## Results for crystals of three elements: minimum optical phonon frequency and Poisson's ratio

The minimum optical phonon frequency and Poisson's ratio shown here for 20 crystals of three elements come from PET-MAD-S 1.6 calculations run in UPET.

```json
[
  {"crystal": "Ca3PF3", "structure": "Pm-3m", "min. optical phonon at Γ (cm⁻¹)": -144.3, "Poisson's ratio": 0.19},
  {"crystal": "Zr2CN", "structure": "P4/mmm", "min. optical phonon at Γ (cm⁻¹)": 188.5, "Poisson's ratio": 0.20},
  {"crystal": "Mg3Se2S", "structure": "P-3m1", "min. optical phonon at Γ (cm⁻¹)": 95.0, "Poisson's ratio": 0.22},
  {"crystal": "PtSn3S8", "structure": "R-3m", "min. optical phonon at Γ (cm⁻¹)": 71.8, "Poisson's ratio": 0.24},
  {"crystal": "ZrTiN2", "structure": "P4/mmm", "min. optical phonon at Γ (cm⁻¹)": 196.7, "Poisson's ratio": 0.25},
  {"crystal": "ZnBeS2", "structure": "P3m1", "min. optical phonon at Γ (cm⁻¹)": 112.3, "Poisson's ratio": 0.27},
  {"crystal": "W3GeO8", "structure": "Pmmm", "min. optical phonon at Γ (cm⁻¹)": 60.5, "Poisson's ratio": 0.27},
  {"crystal": "Mg10Al3Sn", "structure": "Cm", "min. optical phonon at Γ (cm⁻¹)": 72.5, "Poisson's ratio": 0.28},
  {"crystal": "In2CN", "structure": "P4/mmm", "min. optical phonon at Γ (cm⁻¹)": 123.3, "Poisson's ratio": 0.28},
  {"crystal": "La3ScC", "structure": "Pm-3m", "min. optical phonon at Γ (cm⁻¹)": 65.7, "Poisson's ratio": 0.28},
  {"crystal": "Li2MgGa", "structure": "P6_3/mmc", "min. optical phonon at Γ (cm⁻¹)": 57.5, "Poisson's ratio": 0.31},
  {"crystal": "IrTeSe", "structure": "Pmn2_1", "min. optical phonon at Γ (cm⁻¹)": 85.5, "Poisson's ratio": 0.31},
  {"crystal": "TaNbRe2", "structure": "P2/m", "min. optical phonon at Γ (cm⁻¹)": 98.3, "Poisson's ratio": 0.31},
  {"crystal": "RuMoGe", "structure": "P-6m2", "min. optical phonon at Γ (cm⁻¹)": 94.1, "Poisson's ratio": 0.32},
  {"crystal": "HgSnN2", "structure": "R3m", "min. optical phonon at Γ (cm⁻¹)": 48.4, "Poisson's ratio": 0.37},
  {"crystal": "TaNb2W", "structure": "Heusler", "min. optical phonon at Γ (cm⁻¹)": 107.5, "Poisson's ratio": 0.37},
  {"crystal": "Hg5TeS4", "structure": "I-4m2", "min. optical phonon at Γ (cm⁻¹)": 18.5, "Poisson's ratio": 0.38},
  {"crystal": "YInPd", "structure": "half-Heusler", "min. optical phonon at Γ (cm⁻¹)": 117.4, "Poisson's ratio": 0.39},
  {"crystal": "In2CuAu", "structure": "P-3m1", "min. optical phonon at Γ (cm⁻¹)": 79.7, "Poisson's ratio": 0.42},
  {"crystal": "TaRuN2", "structure": "P3m1", "min. optical phonon at Γ (cm⁻¹)": 102.2, "Poisson's ratio": 0.44}
]
```

For this set of crystals, minimum optical phonon frequency and Poisson's ratio vary without any clear connection. Poisson's ratio averages 0.37 among the 3 crystals that contain tantalum and 0.29 among the others. Poisson's ratio ranges from 0.19 for Ca3PF3 to 0.44 for TaRuN2. In the phonon table, negative frequencies stand for imaginary ones, which indicates that the structure is not stable in this form.